Results for single layers: ionisation energy and band gap

Below are the ionisation energy and band gap of 13 single layers, all calculated with revPBE in SIESTA.

| crystal | ionisation energy (eV) | band gap (eV) |
|---|---|---|
| MoTe2 | 4.708 | 0.972 |
| GeAs | 5.161 | 1.446 |
| MoSe2 | 5.248 | 1.362 |
| Ge2AsP | 5.316 | 1.591 |
| AlN | 5.374 | 3.142 |
| Al3BN4 | 5.414 | 3.132 |
| GeP | 5.567 | 1.651 |
| WMoS4 | 5.666 | 1.605 |
| MoS2 | 5.737 | 1.534 |
| AlHO2 | 5.814 | 4.748 |
| ZrBrN | 6.108 | 1.576 |
| CoCl2 | 6.276 | 0.375 |
| ZrSnS4 | 6.477 | 0.265 |

For these crystals, the band gap does not follow the ionisation energy in any obvious way.